Here are 17 crystals of space group R3 with their mean nearest-neighbour distance and density. Every value comes from a MACE-MPA-0+D3(BJ) calculation run in MACE.

```
crystal     mean nearest-neighbour distance (Å)  density (g/cm³)
Li2TaVO6                                  1.883            5.344
MgZnSiSnO6                                1.887            5.370
ScAl2GaO6                                 1.902            4.573
MgZnGe2O6                                 1.909            5.502
YAl2GaO6                                  1.938            5.069
LaAl2GaO6                                 1.965            5.676
MgZnGeSnO6                                1.966            5.789
LiTa2AgO6                                 2.002            8.193
GaInO3                                    2.006            6.595
KLiTaNbO6                                 2.013            5.534
KLiTa2O6                                  2.024            6.745
GaIn3O6                                   2.059            6.993
LuGaIn2O6                                 2.066            7.758
Ce2SnPbO6                                 2.255            7.015
Al3GaS6                                   2.368            3.286
LuAlGa2S6                                 2.375            4.627
Cd2AsPSe6                                 2.384            5.303
```

Whatever the mean nearest-neighbour distance, the density seems to go its own way in this table. In ScAl2GaO6 4.573 g/cm³, YAl2GaO6 5.069 g/cm³, LaAl2GaO6 5.676 g/cm³, one element moves down its group while the rest stay the same, and each step raises the density. The mean nearest-neighbour distance barely differs between Al3GaS6 (2.368 Å) and Cd2AsPSe6 (2.384 Å), but the density clearly does, at 3.286 g/cm³ and 5.303 g/cm³. Of all the crystals here, LiTa2AgO6 has the highest density (8.193 g/cm³) and Al3GaS6 the lowest (3.286 g/cm³).